We ran SevenNet-0 calculations in SevenNet 0.13.0 on 13 crystals of four elements and collected their formation energy, Young's modulus, Poisson's ratio and Debye temperature in the table below.

| crystal | structure | formation energy (eV/atom) | Young's modulus (GPa) | Poisson's ratio | elastic Debye temperature (K) |
|---|---|---|---|---|---|
| SrHf2PbO6 | P4/mmm | −2.99 | 223.23 | 0.278 | 433 |
| Hf2SiGeO8 | I-4 | −2.89 | 241.05 | 0.323 | 521 |
| HfSi2GeO8 | C2/m | −2.51 | 336.84 | 0.271 | 716 |
| Na2CuSi2O6 | P2_1/c | −2.16 | 52.04 | 0.281 | 367 |
| Zn2AlGa3O8 | R-3m | −2.02 | 183.20 | 0.320 | 537 |
| Zn4SiSnO8 | C2/m | −1.71 | 149.80 | 0.340 | 468 |
| Lu3Si5N9O | Pbcm | −1.62 | 254.92 | 0.259 | 581 |
| Cd2SeSO8 | Pm | −1.14 | 53.50 | 0.331 | 289 |
| ZrHfSnS6 | P3m1 | −1.00 | 60.24 | 0.387 | 252 |
| CsRb3H2Br2 | I4/mmm | −0.96 | 35.40 | 0.248 | 217 |
| Ti2GaFeCo2 | Cmcm | −0.45 | 121.56 | 0.373 | 354 |
| Zn2AlCuTe4 | Aem2 | −0.43 | 44.26 | 0.343 | 193 |
| MnFeNi5Pt | Immm | −0.07 | 151.74 | 0.350 | 340 |

If you sort by formation energy, you will see the Debye temperature fall as the formation energy rises for most of the crystals, though not for every one. An exception to watch for is Lu3Si5N9O. Its formation energy of −1.62 eV/atom is above the −2.99 eV/atom of SrHf2PbO6, and still its Debye temperature (581 K) is higher than that of SrHf2PbO6 (433 K). The mean formation energy is −2.13 eV/atom among the 8 crystals that contain oxygen and −0.58 eV/atom among the rest. Of all the entries, MnFeNi5Pt has the highest formation energy, at −0.07 eV/atom, and SrHf2PbO6 has the lowest, at −2.99 eV/atom.